Lattice parameter a, formation energy and transverse speed of sound of crystals of the Cu3Au type

Given below: lattice parameter a, formation energy and transverse speed of sound of 15 crystals of the Cu3Au type. All values were calculated with PET-MAD-S 1.6, using UPET.

```
crystal,a (Å),formation energy (eV/atom),transverse speed of sound (km/s)
ThSc3,4.7442,0.02,1.90
ZrCd3,4.3834,-0.14,1.59
AuPt3,3.9867,0.05,1.44
CuIr3,3.8074,0.23,2.38
YSn3,4.6993,-0.40,1.18
InPt3,4.0155,-0.44,1.89
Al3Rh,3.8272,-0.54,3.44
Pd3Sn,4.0045,-0.50,2.18
NaSn3,4.7074,-0.07,1.65
Pt3Sn,4.0179,-0.39,1.64
Cu3Ir,3.6553,0.07,2.41
CuRh3,3.7637,0.08,2.76
GaPt3,3.9093,-0.47,1.93
AlPt3,3.8974,-0.73,2.30
NaIn3,4.6487,-0.17,1.53
```

The lattice parameter a tends to be smaller where the transverse speed of sound is higher. This does not hold for ThSc3 and AuPt3. The transverse speed of sound of ThSc3, 1.90 km/s, exceeds the 1.44 km/s of AuPt3, but the lattice parameter a of ThSc3 is larger: 4.7442 Å against 3.9867 Å.